I ran LAK calculations in VASP for 12 point defects in crystals that contain phosphorus. The table gives their maximum atomic spin moment and gap between filled and empty levels. I took structures that had already been relaxed with PBE.

```
crystal      crystal structure                                               defect  max. spin moment of an atom (μB)  gap between filled and empty levels (eV)
Al2AsP                   P-4m2                         As vacancy, cell of 31 atoms                             0.050                                      0.40
Mg2PCl                    P3m1                         Cl vacancy, cell of 35 atoms                             0.056                                      0.81
Al2InP3                   P3m1  P vacancy (next to 3 Al and 1 In), cell of 23 atoms                             0.081                                      0.00
Al12SbAs9P2                 Pm           As vacancy (site 1 of 6), cell of 23 atoms                             0.104                                      0.00
Al2Ga3InP6                P3m1            P vacancy (site 4 of 6), cell of 35 atoms                             0.145                                      0.00
Li3PO4                  Pmn2_1                           Si-doped, cell of 32 atoms                             0.222                                      0.13
ZrP2O7                    Pa-3                           Cl-doped, cell of 40 atoms                             0.282                                      1.57
Al3B2P5                   Imm2                            S-doped, cell of 30 atoms                             0.296                                      0.24
InTlP2S7                    C2                                               25% Ge                             0.326                                      1.01
Ga2In3As2P3                R3m           In vacancy (next to 4 P), cell of 29 atoms                             0.333                                      0.00
NaLi2PS4                   I-4                           As-doped, cell of 32 atoms                             0.376                                      1.22
RuAsP                   Pmn2_1                           Re-doped, cell of 24 atoms                             0.827                                      0.00
```

- For maximum atomic spin moment, Re-doped RuAsP is at the top with 0.827 μB. The As vacancy in Al2AsP is at the bottom with 0.050 μB.
- In this set, the gap between filled and empty levels doesn't follow the maximum atomic spin moment in any clear direction.
- The 5 crystals that contain aluminium have a mean maximum atomic spin moment of 0.135 μB. The others average 0.346 μB.